Minimum direct gap and mean nearest-neighbour distance: calculated values for crystals of space group P6_3/mmc

The table lists the minimum direct gap and mean nearest-neighbour distance of 11 crystals of space group P6_3/mmc, calculated with rev-vdW-DF2 in CP2K 2026.2. Unlike the calculated properties, the mean atomic mass requires nothing beyond the formula.

```json
[
  {"crystal": "ScN", "mean atomic mass (u)": 29.48, "minimum direct gap (eV)": 1.136, "mean nearest-neighbour distance (Å)": 2.143},
  {"crystal": "AlCuO2", "mean atomic mass (u)": 30.63, "minimum direct gap (eV)": 2.658, "mean nearest-neighbour distance (Å)": 1.899},
  {"crystal": "LiNbS2", "mean atomic mass (u)": 40.99, "minimum direct gap (eV)": 1.607, "mean nearest-neighbour distance (Å)": 2.520},
  {"crystal": "KNbS2", "mean atomic mass (u)": 49.03, "minimum direct gap (eV)": 1.357, "mean nearest-neighbour distance (Å)": 2.664},
  {"crystal": "RbO", "mean atomic mass (u)": 50.73, "minimum direct gap (eV)": 2.222, "mean nearest-neighbour distance (Å)": 2.234},
  {"crystal": "InS", "mean atomic mass (u)": 73.44, "minimum direct gap (eV)": 0.547, "mean nearest-neighbour distance (Å)": 2.557},
  {"crystal": "CsO", "mean atomic mass (u)": 74.45, "minimum direct gap (eV)": 2.236, "mean nearest-neighbour distance (Å)": 2.328},
  {"crystal": "KCuTe", "mean atomic mass (u)": 76.75, "minimum direct gap (eV)": 0.466, "mean nearest-neighbour distance (Å)": 2.929},
  {"crystal": "InSe", "mean atomic mass (u)": 96.90, "minimum direct gap (eV)": 0.194, "mean nearest-neighbour distance (Å)": 2.688},
  {"crystal": "WSe2", "mean atomic mass (u)": 113.93, "minimum direct gap (eV)": 1.512, "mean nearest-neighbour distance (Å)": 2.553},
  {"crystal": "InTe", "mean atomic mass (u)": 121.21, "minimum direct gap (eV)": 0.162, "mean nearest-neighbour distance (Å)": 2.853}
]
```

No crystal in the table exceeds the minimum direct gap of AlCuO2, which is 2.658 eV, and none falls below that of InTe, which is 0.162 eV. Sorted by mean nearest-neighbour distance, the crystals fall roughly into the reverse order by minimum direct gap. A larger mean nearest-neighbour distance usually comes with a smaller minimum direct gap. The tendency does not hold for LiNbS2 and ScN. The mean nearest-neighbour distance of LiNbS2, 2.520 Å, is larger than that of ScN, 2.143 Å, but its minimum direct gap, 1.607 eV, is larger than the 1.136 eV of ScN. The minimum direct gap decreases at each step of the series InS 0.547 eV, InSe 0.194 eV, InTe 0.162 eV, in which only one element changes, moving down a group of the periodic table. With mean nearest-neighbour distances of 2.664 Å and 2.688 Å, KNbS2 and InSe are almost equal in mean nearest-neighbour distance. Their minimum direct gaps, 1.357 eV and 0.194 eV, are not. The 3 crystals that contain oxygen have a mean minimum direct gap of 2.372 eV. For the others the mean is 0.873 eV.